# A table of minimum direct gaps for crystals of space group Cm

For this part of the report we calculated the minimum direct gaps of 6 crystals of space group Cm using PBE in ABINIT 10.8.3, and the results are collected in the table. Before these calculations, the crystal structures had been relaxed with PBEsol. Unlike the other columns, the mean atomic mass is taken from the formula and not from the calculations.

| crystal | minimum direct gap (eV) | mean atomic mass (u) |
|---|---|---|
| Al6PN5 | 0.70 | 21.91 |
| Al7GaN8 | 3.86 | 23.17 |
| Al7InN8 | 3.22 | 25.98 |
| B4SbAsP2 | 1.02 | 37.73 |
| ScIn2BN4 | 0.71 | 42.68 |
| Cs2IBrO6 | 3.11 | 56.86 |

We looked for a link between the minimum direct gap and the mean atomic mass, but in this table there is no clear one. The minimum direct gap is almost the same for Al6PN5 (0.70 eV) and ScIn2BN4 (0.71 eV), while the mean atomic mass differs clearly: 21.91 u against 42.68 u. Of all the crystals in the table, Al7GaN8 has the largest minimum direct gap (3.86 eV) and Al6PN5 the smallest (0.70 eV).